Crystals of space group Im-3 that contain arsenic and their calculated lattice parameter a, formation energy and net spin moment per atom outside the frozen 4f shells

The following values of lattice parameter a, formation energy and net spin moment per atom outside the frozen 4f shells were obtained from PBE calculations in VASP for 6 crystals of space group Im-3 that contain arsenic. The mean atomic mass is given by the formula of each crystal and does not come from the calculations.

```
crystal    mean atomic mass (u)  a (Å)  formation energy (eV/atom)  net moment per atom, without frozen 4f (μB)
HoFe4As12                    76  8.331                       -0.35                                         0.05
NdFe4As12                    75  8.353                       -0.38                                         0.04
PrFe4As12                    74  8.359                       -0.38                                         0.04
ErCo4As12                    77  8.369                       -0.35                                         0.00
ErNi4As12                    77  8.484                       -0.26                                         0.00
SmNi4As12                    76  8.502                       -0.28                                         0.00
```

Crystals with a higher mean atomic mass tend to have a higher formation energy as well. The tendency does not hold for every pair. For ErCo4As12, the mean atomic mass is higher than for SmNi4As12 (77 u and 76 u), but the formation energy is lower (-0.35 eV/atom and -0.28 eV/atom). Averaged over the 3 crystals that contain iron, the formation energy is -0.37 eV/atom. For the remaining crystals the mean is -0.30 eV/atom.